Calculations with r2SCAN, performed in Quantum ESPRESSO, provide the band gaps of the 6 crystals of space group R3 gathered in the following table. All calculations start from crystal structures that were first relaxed with LDA. The mean atomic mass simply reflects the formula of each crystal and is not a calculated result.

| crystal | mean atomic mass (u) | band gap (eV) |
|---|---|---|
| Fe3OsC4 | 50.73 | 0.2 |
| Fe3RuC4 | 39.58 | 0.3 |
| Na2TaNbO6 | 41.58 | 3.1 |
| Fe6RuOsC8 | 45.15 | 0.3 |
| Li2TaNbO6 | 38.37 | 3.9 |
| Mn3FeSi4 | 41.62 | 0.0 |

Among these crystals, Li2TaNbO6 has the largest band gap, at 3.9 eV, while Mn3FeSi4 has the smallest, at 0.0 eV. On the whole, the band gap is smaller where the mean atomic mass is higher, although the trend is not strict. Not every pair follows this pattern. Although Fe3OsC4 has a higher mean atomic mass than Mn3FeSi4, 50.73 u versus 41.62 u, its band gap of 0.2 eV is larger than that of Mn3FeSi4, which is 0.0 eV.